Computed volume per atom and effective hole mass for a set of crystals that contain indium

For 10 crystals that contain indium, the table gives the volume per atom and effective hole mass as calculated with r2SCAN. The calculations were run in VASP. The mean atomic mass in the table is not a result of the calculations. It follows directly from the chemical formula.

```
crystal              volume per atom (Å³)  mean atomic mass (u)  hole mass (mₑ)
AlGa2InSb2As2 (Cm)                  27.24                 84.33           0.093
Al5InAs6 (C222)                     23.69                 58.27           0.249
NaIn2CuTe2Se2 (C2)                  30.34                 91.16           0.284
Al3Ga2In3P8 (Cm)                    22.24                 50.79           0.286
Al2Ga3InP6 (P3m1)                   21.18                 46.98           0.371
Al3GaIn2N6 (P31m)                   12.21                 38.70           0.548
InPS4 (I-4)                         24.85                 45.67           0.874
ScZn2Al2InO8 (C2/m)                 10.89                 33.75           1.523
Lu3Al4InO12 (R3)                    10.06                 46.98           1.931
ScAlIn2O6 (Cm)                      11.88                 39.76           3.465
```

As a general tendency, the volume per atom and the effective hole mass move in opposite directions: crystals whose volume per atom is larger usually have a smaller effective hole mass. Al3Ga2In3P8 and InPS4 are one counterexample. The volume per atom of InPS4 (24.85 Å³) is larger than that of Al3Ga2In3P8 (22.24 Å³), but the effective hole mass of InPS4 (0.874 mₑ) is larger than that of Al3Ga2In3P8 (0.286 mₑ).